Here we give the Debye temperature, elastic constant C11 and volume per atom of 13 crystals of three elements. The values come from PET-OMAD-S calculations in UPET.

| crystal | structure | elastic Debye temperature (K) | C11 (GPa) | volume per atom (Å³) |
|---|---|---|---|---|
| CuPN2 | I-42d | 668.17 | 299.77 | 9.449 |
| LiNi2P2 | I4/mmm | 421.54 | 198.97 | 12.650 |
| Ti2Nb4C3 | P-3m1 | 430.34 | 341.29 | 13.489 |
| TiNiSi | half-Heusler | 582.73 | 277.55 | 14.030 |
| Li6ZnCu | P-6m2 | 292.11 | 38.23 | 15.564 |
| LiIn2Ru | Heusler | 295.29 | 130.40 | 16.604 |
| CaAl2Si2 | P-3m1 | 460.44 | 124.75 | 20.615 |
| SnPb2S3 | P-3m1 | 216.79 | 86.52 | 25.006 |
| SrWSe4 | I4_1/a | 140.29 | 49.98 | 28.564 |
| KLiTe | P4/nmm | 205.68 | 38.80 | 29.021 |
| MgZnTe2 | P-4m2 | 197.71 | 66.82 | 30.595 |
| MgHg2Te3 | I-4m2 | 115.76 | 53.07 | 34.174 |
| RbMgBi | P4/nmm | 150.11 | 38.34 | 35.026 |

Of all crystals here, RbMgBi has the largest volume per atom. Its value is 35.026 Å³. The smallest volume per atom belongs to CuPN2, with 9.449 Å³. The table shows a trend. When the volume per atom is larger, the Debye temperature is mostly lower. Among the departures from this tendency is TiNiSi. Its volume per atom of 14.030 Å³ exceeds the 12.650 Å³ of LiNi2P2, whereas its Debye temperature (582.73 K) is higher than the 421.54 K found for LiNi2P2. CaAl2Si2 and Li6ZnCu also break the trend. The volume per atom of CaAl2Si2 is larger, at 20.615 Å³ against 15.564 Å³. But the Debye temperature of CaAl2Si2 is higher, at 460.44 K against 292.11 K. Of the crystals here, 3 contain magnesium. For them the mean volume per atom is 33.265 Å³, against 18.499 Å³ for the others.